The table below lists the distance to the site's neighbours and substitution energy of 18 point defects in crystals that contain nickel, which I calculated with MACE-MPA-0 in MACE.

```
crystal    crystal structure                      defect  mean distance to neighbours (Å)  substitution energy (eV)
TlNi2S2               I4/mmm  Fe-doped, cell of 25 atoms                           2.2111                     -0.35
CoNiSi4                 R-3m  Mn-doped, cell of 24 atoms                           2.3436                      0.89
Ni3Pb2S2                R-3m  Zn-doped, cell of 28 atoms                           2.3592                      1.05
In2Ni3Se2               R-3m  Pt-doped, cell of 28 atoms                           2.4616                     -0.21
CoNi3Si4                  R3   C-doped, cell of 32 atoms                           2.4983                      3.56
Ni3PdSi4                  Pm  Fe-doped, cell of 32 atoms                           2.5152                      0.26
FeNi                    Cmmm  Ru-doped, cell of 36 atoms                           2.5533                      0.37
NiPtSi2               Pmc2_1  Cu-doped, cell of 32 atoms                           2.5651                      1.34
NiSi                    Pnma  Sb-doped, cell of 32 atoms                           2.5687                      1.31
Ni                       fcc  Cd-doped, cell of 27 atoms                           2.5743                      0.96
CoNi                 WC type  Au-doped, cell of 36 atoms                           2.5783                      0.90
Ni3Sn               P6_3/mmc  As-doped, cell of 24 atoms                           2.5869                      0.37
Al2Ni3Cu3              P-4m2  Pd-doped, cell of 32 atoms                           2.6090                     -0.22
Ta2Ni3                P4/nmm  Nb-doped, cell of 40 atoms                           2.6215                      0.19
Ni9Sn2Sb              P4/mmm  Fe-doped, cell of 48 atoms                           2.6375                      0.61
FeNiPt2               P4/mmm  Co-doped, cell of 32 atoms                           2.6885                      0.53
ScNi2            cubic Laves  Ti-doped, cell of 24 atoms                           2.8478                      0.52
YNi5                  P6/mmm  Sr-doped, cell of 36 atoms                           3.0930                      1.82
```

The distances to the site's neighbours show no clear dependence on the substitution energies in this table. The distance to the site's neighbours ranges from 2.2111 Å for Fe-doped TlNi2S2 to 3.0930 Å for Sr-doped YNi5.

The defects are neutral, and their energies are for atoms exchanged with the pure elements.